The values in the following table are the density of states near the Fermi level and degree of spin polarisation near the Fermi level of 6 crystals that contain vanadium. I obtained them from rVV10 calculations carried out in VASP. The structures used here had been relaxed beforehand with PBE+D3(BJ), not with the method of the calculations themselves. Mean atomic masses are taken from the formula of each crystal. They are not calculated results.

```
crystal	structure	mean atomic mass (u)	DOS within 0.2 eV of the Fermi level (states/eV per atom)	degree of spin polarisation (%)
VWSeS3	P3m1	68.32	0.2	35
VMoTe2S2	P3m1	77.70	0.3	56
VSnS4	P2/m	49.65	0.5	59
LaVTe2Se2	P-6m2	100.50	0.5	74
ScVTe2Se2	P-6m2	84.84	0.6	3
VSnTe4	P3m1	113.34	0.8	52
```

The degree of spin polarisation near the Fermi level ranges from 3 % for ScVTe2Se2 to 74 % for LaVTe2Se2. Sorting the crystals by degree of spin polarisation near the Fermi level brings no clear order into their density of states near the Fermi level.